## Computed minimum direct gaps across crystals that contain aluminium

What follows is a table of minimum direct gaps for 10 crystals that contain aluminium, computed with HSE06@PBE in GPAW 26.7.0. The crystal structures had been relaxed with r2SCAN before these calculations. Mean atomic masses are taken from the formulas rather than calculated.

```
crystal       structure  minimum direct gap (eV)  mean atomic mass (u)
NbAlPb2O6          Amm2                    2.973                    63
NaAlSiO4           P6_3                    5.929                    20
Ga3AlAs4           P3m1                    1.384                    67
AlInAg2Te4          I-4                    1.389                   108
Ga3AlAs4          I-42m                    1.587                    67
AlN         zinc blende                    5.579                    20
Al4GaSb4As           Cm                    1.417                    74
AlIn2As3             Pm                    0.975                    80
AlGa2AsP2        C222_1                    2.135                    51
Al3InAsP3            Cm                    2.464                    45
```

NaAlSiO4 has the largest minimum direct gap here (5.929 eV), and AlIn2As3 the smallest (0.975 eV). By and large, the minimum direct gap is smaller for crystals whose mean atomic mass is higher. Al4GaSb4As goes against this: its mean atomic mass is higher than that of Ga3AlAs4 (P3m1) (74 u against 67 u), yet its minimum direct gap is larger, 1.417 eV against 1.384 eV. Averaged over the 6 crystals that contain arsenic, the minimum direct gap is 1.660 eV, compared with 3.967 eV for the rest.